# Calculated density, transverse speed of sound, maximum zone-centre phonon frequency without LO shift and Poisson's ratio of crystals that contain molybdenum

This table covers 16 crystals that contain molybdenum. Their density, transverse speed of sound, maximum zone-centre phonon frequency without LO shift and Poisson's ratio were obtained from calculations with MACE-MPA-0 in MACE.

| crystal | density (g/cm³) | transverse speed of sound (km/s) | max. phonon at Γ, no LO shift (cm⁻¹) | Poisson's ratio |
|---|---|---|---|---|
| TaNbMoC3 (I4mm) | 10.1 | 4.3 | 600 | 0.275 |
| Hf3MoC4 (Pm-3m) | 11.8 | 4.2 | 599 | 0.227 |
| WMo4C5 (Amm2) | 10.1 | 4.1 | 585 | 0.310 |
| NbMoN2 (Imm2) | 8.6 | 4.2 | 584 | 0.322 |
| NbCrMo2N4 (P-6m2) | 8.2 | 4.6 | 583 | 0.304 |
| CoMoP2 (P-3m1) | 7.0 | 3.8 | 360 | 0.307 |
| V3MoSi2 (Fmm2) | 6.3 | 3.6 | 322 | 0.310 |
| AlCoMo2 (F-43m) | 8.3 | 2.7 | 300 | 0.374 |
| NbCo4Mo (F-43m) | 9.5 | 2.7 | 292 | 0.354 |
| Ta2Co9Mo (R3m) | 11.4 | 3.1 | 271 | 0.298 |
| Co2AgMo (P4/mmm) | 9.9 | 2.7 | 227 | 0.326 |
| W6Mo (C2/m) | 17.8 | 2.9 | 226 | 0.320 |
| NbMo (Cmmm) | 9.3 | 2.9 | 226 | 0.362 |
| CoPtMo6 (Pm-3) | 11.3 | 2.6 | 206 | 0.370 |
| HfMoGe (I4mm) | 11.0 | 2.5 | 200 | 0.326 |
| PtMo2 (R32) | 14.0 | 2.5 | 132 | 0.347 |

- The 3 crystals that contain carbon have a mean transverse speed of sound of 4.2 km/s. For the others, the mean is 3.1 km/s.
- Where the maximum zone-centre phonon frequency without LO shift is higher, the transverse speed of sound is usually higher too.
- Take Hf3MoC4 and NbCrMo2N4. The maximum zone-centre phonon frequency without LO shift of Hf3MoC4 is higher, 599 cm⁻¹ against 583 cm⁻¹, but its transverse speed of sound, 4.2 km/s, is lower than that of NbCrMo2N4, 4.6 km/s.
- AlCoMo2 is a further exception when compared with W6Mo. Its maximum zone-centre phonon frequency without LO shift is higher, 300 cm⁻¹ versus 226 cm⁻¹, but its transverse speed of sound is lower, 2.7 km/s versus 2.9 km/s.